A table of maximum shift of a host atom and defect formation energy for point defects in crystals that contain platinum

What follows is a table of 10 point defects in crystals that contain platinum together with their maximum shift of a host atom and defect formation energy. The values are not measured but calculated, using r2SCAN as implemented in the unnamed code.

```
crystal      crystal structure                                                                     defect  max. shift of a host atom (Å)  defect formation energy (eV)
Zr2PtIr3Si4              P-4m2                                        Ir-on-Zr antisite, cell of 40 atoms                          0.148                          3.93
Pt                         fcc                                           N interstitial, cell of 28 atoms                          0.181                          2.35
MnPt5P                  P4/mmm                                           P interstitial, cell of 29 atoms                          0.285                          2.09
NbPt8                   I4/mmm                                           O interstitial, cell of 28 atoms                          0.292                          1.91
PdPt3Si4                    Pm                                               Pd vacancy, cell of 31 atoms                          0.255                          1.67
PdPt                    P4/mmm                                           O interstitial, cell of 33 atoms                          0.285                          1.16
LaPtBi            half-Heusler                                               Pt vacancy, cell of 23 atoms                          0.113                          1.04
NiPt3Si4                    Pm                                          Ni interstitial, cell of 33 atoms                          0.352                          0.34
TiPtGe                     R3m  O interstitial, −0.5% biaxial strain in the (111) plane, cell of 25 atoms                          0.501                         -0.26
GdPtBi            half-Heusler                                           O interstitial, cell of 25 atoms                          0.506                         -1.70
```

The maximum shifts of a host atom range from 0.113 Å for the Pt vacancy in LaPtBi up to 0.506 Å for the O interstitial in GdPtBi. The defect formation energy broadly moves against the maximum shift of a host atom, so that crystals whose maximum shift of a host atom is larger tend to have a defect formation energy that is lower. The tendency does not hold everywhere. Compared with the Pt vacancy in LaPtBi, the P interstitial in MnPt5P has the larger maximum shift of a host atom (0.285 Å against 0.113 Å) but a defect formation energy that is higher, 2.09 eV against 1.04 eV. All defects are taken to be neutral, with energies given for the exchange of atoms with the pure elements.